**Mean nearest-neighbour distance and work function of films with (110) faces that contain platinum**

This table gives 7 films with (110) faces that contain platinum and their mean nearest-neighbour distance and work function. All values come from LDA calculations run in VASP 6.6.1.

| crystal | crystal structure | film | mean nearest-neighbour distance (Å) | work function (eV) |
|---|---|---|---|---|
| PtSn4(110) | Ccce | 8.3 Å | 2.673 | 4.422 |
| Fe2Co3Pt(110) | – | 12 Å, Pt at the surface | 2.365 | 5.768 |
| Mn5Ga3Pt2(110) | – | 9 Å, Pt at the surface | 2.548 | 5.177 |
| LuPtBi(110) | half-Heusler | 4.6 Å | 2.669 | 3.878 |
| FeNi2Pt(110) | Pmmm | 4.1 Å | 2.409 | 5.514 |
| FeCoNiPt(110) | P4mm | 7.3 Å | 2.383 | 5.287 |
| NiPtSi2(110) | P4mm | 4.6 Å | 2.322 | 5.193 |

Crystals with a larger work function mostly have a smaller mean nearest-neighbour distance. Compare FeNi2Pt(110) and NiPtSi2(110). The work function is 5.514 eV for FeNi2Pt(110) and 5.193 eV for NiPtSi2(110). The mean nearest-neighbour distance is 2.409 Å for FeNi2Pt(110) and 2.322 Å for NiPtSi2(110). So FeNi2Pt(110) has the larger work function but the larger mean nearest-neighbour distance.